For 8 point defects in crystals that contain sulfur, outward shift of the neighbours, defect formation energy, maximum shift of a host atom and gap between filled and empty levels were computed at the LDA level using CP2K and are summarized in the table.

```json
[
  {"crystal": "MoSeS", "crystal structure": "P-6m2", "defect": "S-on-Se antisite, cell of 24 atoms", "mean outward shift of neighbours (Å)": -0.024, "defect formation energy (eV)": -0.696, "max. shift of a host atom (Å)": 0.02, "gap between filled and empty levels (eV)": 0.65},
  {"crystal": "Sn4SeS7", "crystal structure": "Cm", "defect": "Se-on-Sn antisite (site 4 of 4), cell of 24 atoms", "mean outward shift of neighbours (Å)": -0.018, "defect formation energy (eV)": 1.722, "max. shift of a host atom (Å)": 0.03, "gap between filled and empty levels (eV)": 0.64},
  {"crystal": "Al4Te2SeS", "crystal structure": "P3m1", "defect": "Se-on-S antisite, cell of 32 atoms", "mean outward shift of neighbours (Å)": 0.059, "defect formation energy (eV)": 0.318, "max. shift of a host atom (Å)": 0.06, "gap between filled and empty levels (eV)": 0.71},
  {"crystal": "In4TeSe2S", "crystal structure": "P3m1", "defect": "S-on-Te antisite, cell of 32 atoms", "mean outward shift of neighbours (Å)": -0.073, "defect formation energy (eV)": -0.822, "max. shift of a host atom (Å)": 0.07, "gap between filled and empty levels (eV)": 0.19},
  {"crystal": "PbSnS2", "crystal structure": "Amm2", "defect": "Sn-on-S antisite (5-fold site), cell of 24 atoms", "mean outward shift of neighbours (Å)": 0.037, "defect formation energy (eV)": 2.532, "max. shift of a host atom (Å)": 0.15, "gap between filled and empty levels (eV)": 0.00},
  {"crystal": "Ge3TeSeS", "crystal structure": "P3m1", "defect": "S-on-Te antisite, cell of 24 atoms", "mean outward shift of neighbours (Å)": -0.100, "defect formation energy (eV)": -0.503, "max. shift of a host atom (Å)": 0.18, "gap between filled and empty levels (eV)": 0.13},
  {"crystal": "Sn4Se3S5", "crystal structure": "P3m1", "defect": "Sn-on-Se antisite (site 3 of 3), cell of 36 atoms", "mean outward shift of neighbours (Å)": 0.070, "defect formation energy (eV)": 1.151, "max. shift of a host atom (Å)": 0.63, "gap between filled and empty levels (eV)": 0.00},
  {"crystal": "TiCdSb2S6", "crystal structure": "R3", "defect": "Sb vacancy (site 1 of 2), cell of 29 atoms", "mean outward shift of neighbours (Å)": -0.085, "defect formation energy (eV)": 2.558, "max. shift of a host atom (Å)": 0.70, "gap between filled and empty levels (eV)": 0.00}
]
```

Crystals with a larger gap between filled and empty levels tend to have a smaller maximum shift of a host atom. For the Se-on-S antisite in Al4Te2SeS and the S-on-Se antisite in MoSeS the trend does not hold: the Se-on-S antisite in Al4Te2SeS has the larger gap between filled and empty levels (0.71 eV, 0.65 eV for the S-on-Se antisite in MoSeS), and its maximum shift of a host atom of 0.06 Å is larger than the 0.02 Å of the S-on-Se antisite in MoSeS.

All defects are neutral, and their energies refer to exchange of atoms with the pure elements.